Calculated mean nearest-neighbour distance and density of crystals that contain nitrogen

The data set covers 18 crystals that contain nitrogen. Their mean nearest-neighbour distance and density are computed values, from MACE-MPA-0 calculations run in MACE 0.3.16. The column giving mean atomic mass is obtained from each formula and is not an outcome of the calculations.

```
crystal,structure,mean nearest-neighbour distance (Å),density (g/cm³),mean atomic mass (u)
Ga4In4As5N3,P3m1,2.30,5.5,72.18
ZrTi3N4,R-3m,2.15,5.9,36.36
Zr2Hf2TaNbN6,Amm2,2.23,10.6,74.78
AlGa2BAs2N2,P3m1,1.95,4.9,44.39
NbW2CN2,Amm2,2.18,13.5,83.44
Al3Ga2InN6,Pm,1.93,4.9,34.94
Sc2InN3,I4/mmm,2.22,5.7,41.13
Ta2V2C3N,Fmm2,2.16,10.3,64.23
Al2Ga2PN3,Fmm2,1.99,4.2,33.30
Si5SnN8,Pm,1.76,3.8,26.51
TiCrCN,P4/mmm,2.03,5.8,31.47
Al3In2N5,R-3m,2.14,6.2,38.06
TiVCN,R3m,2.08,5.6,31.21
Ti2CrN3,C2/m,2.06,5.8,31.63
ZrTi2N3,P2/m,2.16,6.0,38.16
NbNO,P2_1/c,2.05,6.1,40.97
CdNi3N,Pm-3m,2.10,8.7,60.50
ScAl3N4,Pm,1.92,3.3,22.74
```

On the whole, mean nearest-neighbour distance and mean atomic mass rise together: where the mean nearest-neighbour distance is larger, the mean atomic mass tends to be higher as well. One counter-example is ZrTi3N4, whose mean nearest-neighbour distance of 2.15 Å is larger than the 1.95 Å of AlGa2BAs2N2. Even so, its mean atomic mass is lower, at 36.36 u compared with 44.39 u. Of the crystals listed, Si5SnN8 has the smallest mean nearest-neighbour distance (1.76 Å) and Ga4In4As5N3 the largest (2.30 Å).